**Calculated density and volume per atom of elemental crystals**

This table contains 9 elemental crystals. Their density and volume per atom were computed with PBE+D3(BJ) in VASP 6.6.1.

| crystal | density (g/cm³) | volume per atom (Å³) |
|---|---|---|
| C (P6_3mc) | 2.27 | 8.8 |
| C (C2/m) | 2.26 | 8.8 |
| Fe (hcp) | 9.33 | 9.9 |
| Cu (Cmcm) | 8.85 | 11.9 |
| Re (hcp) | 21.11 | 14.7 |
| Ga (Cmce) | 5.97 | 19.4 |
| S (P3_121) | 2.24 | 23.8 |
| Sb (C2/m) | 7.13 | 28.3 |
| Sb (Pmmn) | 7.07 | 28.6 |

No clear relation between the density and the volume per atom is apparent in this table. The density of a crystal equals its mean atomic mass divided by its volume per atom. If these are given in u and Å³, multiplication by 1.6605 converts the result to g/cm³. Among the crystals listed, Re has the highest density, at 21.11 g/cm³, and S the lowest, at 2.24 g/cm³. C (P6_3mc) and S are nearly alike in density (2.27 g/cm³ and 2.24 g/cm³) yet differ clearly in volume per atom (8.8 Å³ and 23.8 Å³).